The table lists the lattice parameter b, lattice parameter c and Debye temperature of 6 crystals of space group Pmm2 that contain silicon, calculated with PBEsol in the unnamed code.

```
crystal,b (Å),c (Å),elastic Debye temperature (K)
TiTaW2Si4,7.73,5.15,408.8
TiTaMo2Si4,7.74,5.14,472.7
Ti3MoSi4,8.12,4.80,540.7
Ti3WSi4,8.13,4.83,436.1
Ti3TaSi4,8.33,4.96,524.1
Ti3NbSi4,8.35,4.95,573.4
```

The Debye temperature ranges from 408.8 K for TiTaW2Si4 to 573.4 K for Ti3NbSi4. A larger lattice parameter b is, for the most part, accompanied by a higher Debye temperature. The tendency does not hold for Ti3WSi4 and TiTaMo2Si4. Although Ti3WSi4 has a larger lattice parameter b (8.13 Å, compared with 7.74 Å), its Debye temperature is lower: 436.1 K against 472.7 K.